# Point defects in crystals that contain cadmium: distance to the site's neighbours and maximum gap near the Fermi level

What follows is a table of distance to the site's neighbours and maximum gap near the Fermi level for 16 point defects in crystals that contain cadmium, all of it calculated with PBE in VASP.

```
crystal	crystal structure	defect	mean distance to neighbours (Å)	max. gap near the Fermi level (eV)
CdHgTeS	Pmm2	Sb-doped, cell of 32 atoms	2.836	0.30
CdSe	Cmc2_1	25% As, −0.8% biaxial strain in the (11-20) plane	2.626	0.34
ZnCdTe2	P-4m2	Ga-doped, cell of 32 atoms	2.809	0.50
Zn3CdO4	P-4m2	La-doped, cell of 32 atoms	2.285	0.46
Mg2Zn3CdS6	P3m1	Li-doped, cell of 36 atoms	2.401	2.04
Cd5Te3Se2	I-4m2	10% Sb	3.067	0.43
CdO	rock salt	H-doped, cell of 32 atoms	2.429	0.44
CaCd2P2	P-3m1	Se-doped, cell of 30 atoms	2.982	0.75
Be2Cd3S5	R3m	Se-doped, cell of 30 atoms	2.608	1.42
Mg3Cd5Te8	Amm2	Au-doped, cell of 32 atoms	2.762	0.86
Ga2CdSe4	I-4	25% Si, −0.5% biaxial strain in the (001) plane	2.341	1.26
Cd2HgS3	P3m1	Cu-doped, cell of 24 atoms	2.333	0.30
MgCdTeS	Cm	11.1% Al, −0.5% biaxial strain in the (11-20) plane	2.543	0.85
Sc2CdS4	I-4	Pb-doped, cell of 35 atoms	2.702	1.33
Mg2ZnCd3Te6	C222	In-doped, cell of 24 atoms	2.962	0.81
MgCdTe2	R3m	Al-doped, cell of 28 atoms	2.706	1.21
```

The 5 crystals that contain magnesium average 1.15 eV in maximum gap near the Fermi level. The remaining ones average 0.68 eV. I looked for a link between the maximum gap near the Fermi level and the distance to the site's neighbours in these crystals and did not find a clear one.